I ran WC calculations in SIESTA on 8 films that contain titanium, and the table below collects their band gap, ionisation energy and electron affinity. All calculations start from structures relaxed with PBEsol.

```
crystal       crystal structure                    film  band gap (eV)  ionisation energy (eV)  electron affinity (eV)
TiZnO3(0001)                R-3                   4.6 Å            2.9                    6.02                    3.15
ZrTiO4(010)              P2_1/m                   7.2 Å            3.2                    6.94                    3.72
TiPdSi2(010)             Pmc2_1                   4.8 Å            0.2                    4.64                    4.45
TiO2(001)                  Pnma                   4.5 Å            2.2                    6.21                    4.01
TiCrO4(100)              Pmn2_1                   5.8 Å            0.3                    5.43                    5.16
TiRhAs(110)                   –  8 Å, As at the surface            0.2                    3.99                    3.82
HfTiO4(100)                C2/m                  10.0 Å            2.0                    5.78                    3.82
TiPdSi(110)        half-Heusler                   4.1 Å            0.2                    4.06                    3.89
```

I find the highest ionisation energy for ZrTiO4(010) (6.94 eV) and the lowest for TiRhAs(110) (3.99 eV). On the whole, the ionisation energy follows the band gap: a larger band gap mostly comes with a higher ionisation energy. Compare TiZnO3(0001) with TiO2(001): TiZnO3(0001) has the larger band gap (2.9 eV versus 2.2 eV), but an ionisation energy (6.02 eV) that is lower than that of TiO2(001) (6.21 eV). For the 5 entries that contain oxygen, the mean ionisation energy comes to 6.08 eV. For the others it is 4.23 eV.